Crystals that contain magnesium: calculated band gaps

For 8 crystals that contain magnesium I computed the band gaps with LDA. The calculations were carried out in Quantum ESPRESSO 7.5, and the table summarizes the results. The crystal structures were relaxed beforehand with r2SCAN. I obtained the mean atomic mass from the chemical formula alone, not from the calculations.

| crystal | structure | mean atomic mass (u) | band gap (eV) |
|---|---|---|---|
| MgAl2O4 | spinel | 20.32 | 5.3 |
| Mg4SiGeO8 | P3m1 | 23.28 | 4.0 |
| MgAl2Ga2CdO8 | Imm2 | 32.72 | 2.8 |
| MgGaInO4 | R3m | 38.98 | 2.1 |
| Mg2ZnNiF8 | P-1 | 27.06 | 1.1 |
| MgGaInS4 | R3m | 48.16 | 0.7 |
| MgGaInSe4 | R3m | 74.96 | 0.0 |
| MgIr2Si | Heusler | 109.21 | 0.0 |

The band gap and the mean atomic mass broadly run against each other in this table. A larger band gap usually comes with a lower mean atomic mass. An exception is MgAl2Ga2CdO8: its band gap of 2.8 eV is larger than that of Mg2ZnNiF8 (1.1 eV), but its mean atomic mass is higher, 32.72 u compared with 27.06 u. Measured band gaps are usually larger than those calculated with LDA.